Calculations with SevenNet-l3i5 in SevenNet provide the elastic constant C44 and volume per atom of the 13 crystals of space group R-3m compiled below.

```
crystal     C44 (GPa)  volume per atom (Å³)
Mg2Al3InO8      70.38                 10.62
Ga2Fe3Co3       30.75                 11.79
Hf2SiGe3N8      55.74                 11.16
Mn2Ni4AuSi      26.48                 12.45
Mg2InN           9.88                 17.53
AlCuSe2          6.58                 22.51
RbBiO2          22.98                 19.27
HgPt6Sn         11.18                 17.00
Cs2LiLuCl6       6.01                 30.10
CoNi6Pt         23.69                 11.45
Mg4ZnO5         73.06                  9.75
KYF4            25.18                 16.55
Mn2HgIr4Ge      34.17                 14.80
```

Among the entries, the highest elastic constant C44 belongs to Mg4ZnO5, at 73.06 GPa, and the lowest to Cs2LiLuCl6, at 6.01 GPa. For the majority of entries, a larger volume per atom is accompanied by a lower elastic constant C44. Mn2HgIr4Ge and CoNi6Pt depart from this tendency. Mn2HgIr4Ge has the larger volume per atom (14.80 Å³ against 11.45 Å³), yet its elastic constant C44 (34.17 GPa) is higher than that of CoNi6Pt (23.69 GPa). Separating the 3 crystals that contain oxygen from the others gives mean elastic constant C44 values of 55.47 GPa and 22.97 GPa, respectively.